### Results for crystals that contain scandium: Young's modulus, density, elastic constant C44 and transverse speed of sound

For 20 crystals that contain scandium, the Young's modulus, density, elastic constant C44 and transverse speed of sound were calculated with SevenNet-l3i5+D3(BJ) using SevenNet, and the table gives the results.

```
crystal        structure  Young's modulus (GPa)  density (g/cm³)  C44 (GPa)  transverse speed of sound (km/s)
ScAuO2              R-3m                   94.3              8.2      16.24                             2.039
ScAlCu2O4          P-3m1                  136.7              4.8      21.92                             3.235
ScPdAs      half-Heusler                   46.8              6.6      28.06                             1.575
La3ScO6               R3                  118.5              5.9      42.78                             2.745
ScBe2N2Cl          P-6m2                  204.4              3.5      47.45                             4.758
ScZnInO4             R3m                  133.5              5.3      48.17                             3.047
LaY2ScO6              R3                  153.7              5.3      56.78                             3.321
Sc3SbO6               R3                  141.5              4.7      60.45                             3.395
ScGa2InO6             R3                  183.2              6.0      63.70                             3.418
YSc2AlO6           P-6m2                  143.1              4.1      66.76                             3.607
LuScO3               R3m                  162.2              6.8      67.00                             2.989
LaSc2AlO6             R3                  204.7              5.1      68.13                             3.955
ScInO3               R-3                  176.2              5.6      68.78                             3.456
ScAlO3               R32                  258.0              3.9      97.23                             5.046
ScAlO3               R3c                  253.5              4.1     100.72                             4.940
ScAl5N6               R3                  238.3              3.3     102.28                             5.273
Sc4InN5             R-3m                  303.5              5.3     111.32                             4.812
Sc8AlGaN10          R-3m                  300.6              4.6     112.71                             5.085
LaScAl2O6          P-3m1                  170.1              4.7     116.96                             3.691
Sc4AlN5           I4/mmm                  364.7              4.3     153.99                             5.896
```

- Where the transverse speed of sound is higher, the Young's modulus is usually higher too.
- Compare ScAl5N6 with Sc4InN5: the transverse speed of sound is 5.273 km/s against 4.812 km/s, while the Young's modulus is 238.3 GPa against 303.5 GPa, so ScAl5N6 has the lower Young's modulus despite the higher transverse speed of sound.
- Sc3SbO6 is a further exception. Its transverse speed of sound is higher than that of LuScO3 (3.395 km/s against 2.989 km/s), yet its Young's modulus is lower than that of LuScO3 (141.5 GPa against 162.2 GPa).
- The Young's modulus ranges from 46.8 GPa for ScPdAs to 364.7 GPa for Sc4AlN5.